Results for crystals of space group P3m1 that contain sulfur: lattice parameter a and shear modulus

The table lists lattice parameter a and shear modulus for 14 crystals of space group P3m1 that contain sulfur, calculated with PBEsol in GPAW 26.7.0.

| crystal | a (Å) | shear modulus (GPa) |
|---|---|---|
| Zn2SeS | 3.8795 | 31 |
| Zn2TeS | 4.0342 | 27 |
| CdSn2Se2S | 4.1036 | 25 |
| CdZnS2 | 3.9338 | 23 |
| Zn2CdHgS4 | 3.9401 | 23 |
| Zn2Cd2SeS3 | 3.9886 | 22 |
| MgZnSeS | 3.9651 | 21 |
| Zn3Hg3Se2S4 | 4.0258 | 21 |
| LiGaS2 | 3.7925 | 17 |
| Cd2SeS | 4.2039 | 17 |
| Mg2SeS | 4.1218 | 16 |
| Cd2TeS | 4.3377 | 14 |
| Hg2TeS | 4.3808 | 13 |
| HgPb2TeS2 | 4.8509 | 8 |

At the top in shear modulus stands Zn2SeS with 31 GPa, at the bottom HgPb2TeS2 with 8 GPa. As a rule, where the shear modulus is higher, the lattice parameter a is smaller. Compare Zn2TeS with LiGaS2: the shear modulus of Zn2TeS is higher at 27 GPa (against 17 GPa), but its lattice parameter a of 4.0342 Å is larger than the 3.7925 Å of LiGaS2. Crystals that contain zinc (7 in the table) average 24 GPa in shear modulus, against 16 GPa for the others.